A table of computed volume per atom, minimum direct gap and density for crystals that contain sulfur

This table gives computed volume per atom, minimum direct gap and density for 9 crystals that contain sulfur. The calculations used LAK as implemented in VASP.

```
crystal     structure  volume per atom (Å³)  minimum direct gap (eV)  density (g/cm³)
KScTeS            R3m                  28.1                    1.767             3.60
Cd2HgS3         I-4m2                  27.0                    1.052             5.35
AlAgSeS    I2_12_12_1                  23.9                    2.477             4.28
MgZnSeS          P3m1                  23.3                    2.691             3.58
Zn3CdSeS3        Amm2                  22.6                    1.856             4.44
NaYbS2           R-3m                  22.0                    3.977             4.91
IrSbS           P2_13                  19.5                    2.078             9.80
AlCuS2            R3m                  19.2                    0.288             3.34
HfPbSO2        P4/mmm                  17.7                    2.251             8.43
```

The minimum direct gap spans from 0.288 eV for AlCuS2 to 3.977 eV for NaYbS2. Knowing the density of a crystal here does not indicate its minimum direct gap in any clear way.